## Calculated minimum optical phonon frequency, density and mean nearest-neighbour distance for crystals of space group P4/mmm that contain oxygen

We calculated the minimum optical phonon frequency, density and mean nearest-neighbour distance of 11 crystals of space group P4/mmm that contain oxygen with MACE-MPA-0, using MACE, and the results are collected in the table.

| crystal | min. optical phonon at Γ (cm⁻¹) | density (g/cm³) | mean nearest-neighbour distance (Å) |
|---|---|---|---|
| Ca2TaSbO6 | -173.35 | 5.6 | 2.1732 |
| La2TiVO6 | -74.90 | 6.3 | 2.1234 |
| Mg2ScBiO6 | -241.51 | 4.8 | 2.1311 |
| BaAl2SnO6 | -165.75 | 5.9 | 2.0510 |
| Mn2AlAgO6 | -341.29 | 5.4 | 2.0322 |
| InBi2BrO4 | 28.88 | 8.1 | 2.4146 |
| La2TiNiO6 | -90.84 | 6.6 | 2.0846 |
| Nb3GeO8 | -192.10 | 5.9 | 2.1317 |
| In2CO | -44.02 | 7.8 | 2.3123 |
| LaTiTeO2 | -427.20 | 6.1 | 2.3888 |
| KYHf2O6 | -154.18 | 7.0 | 2.2030 |

The minimum optical phonon frequency and the density tend to move together. A higher minimum optical phonon frequency usually comes with a higher density, but not in every case. One exception is Ca2TaSbO6 compared with LaTiTeO2. Although the minimum optical phonon frequency of Ca2TaSbO6 is higher, at -173.35 cm⁻¹ against -427.20 cm⁻¹, its density of 5.6 g/cm³ is lower than the 6.1 g/cm³ of LaTiTeO2. The minimum optical phonon frequency spans from -427.20 cm⁻¹ for LaTiTeO2 up to 28.88 cm⁻¹ for InBi2BrO4. Where a frequency in the table carries a minus sign, it stands for an imaginary mode. Such a mode indicates that the structure, as given, is not stable.